### Crystals of space group P4/mmm and their density of states near the Fermi level, longitudinal speed of sound and Poisson's ratio

The following table gives calculated values for the density of states near the Fermi level, longitudinal speed of sound and Poisson's ratio of 11 crystals of space group P4/mmm. All values come from r2SCAN calculations performed in the unnamed plane-wave code.

| crystal | DOS within 0.2 eV of the Fermi level (states/eV per atom) | longitudinal speed of sound (km/s) | Poisson's ratio |
|---|---|---|---|
| Cu2RuMo | 0.71 | 5.6 | 0.355 |
| CuIr | 1.49 | 4.7 | 0.362 |
| MgZr2As3Cl | 0.24 | 5.5 | 0.262 |
| HfTiC2 | 0.13 | 7.4 | 0.194 |
| Al5RhWMo | 0.68 | 6.1 | 0.314 |
| Hf2CN | 0.21 | 6.4 | 0.195 |
| Li5ZrAs2N | 0.07 | 6.1 | 0.210 |
| Cu2PtW | 1.05 | 4.2 | 0.423 |
| TiWC2 | 0.36 | 7.9 | 0.214 |
| Nb5WMo4 | 0.63 | 5.7 | 0.346 |
| Al2CuIr | 0.25 | 5.6 | 0.289 |

Among the crystals in the table, CuIr has the highest density of states near the Fermi level, at 1.49 states/eV per atom, while Li5ZrAs2N has the lowest, at 0.07 states/eV per atom. As a rule, those crystals whose Poisson's ratio is higher also have a density of states near the Fermi level that is higher. An exception is MgZr2As3Cl compared with TiWC2. Its Poisson's ratio is higher: 0.262 versus 0.214. Its density of states near the Fermi level is lower: 0.24 states/eV per atom versus 0.36 states/eV per atom. Although the Poisson's ratio of Cu2RuMo (0.355) is close to that of CuIr (0.362), the two differ markedly in density of states near the Fermi level, with 0.71 states/eV per atom and 1.49 states/eV per atom. Splitting the table into the 4 crystals that contain copper and the remainder gives mean densities of states near the Fermi level of 0.88 states/eV per atom and 0.33 states/eV per atom, respectively.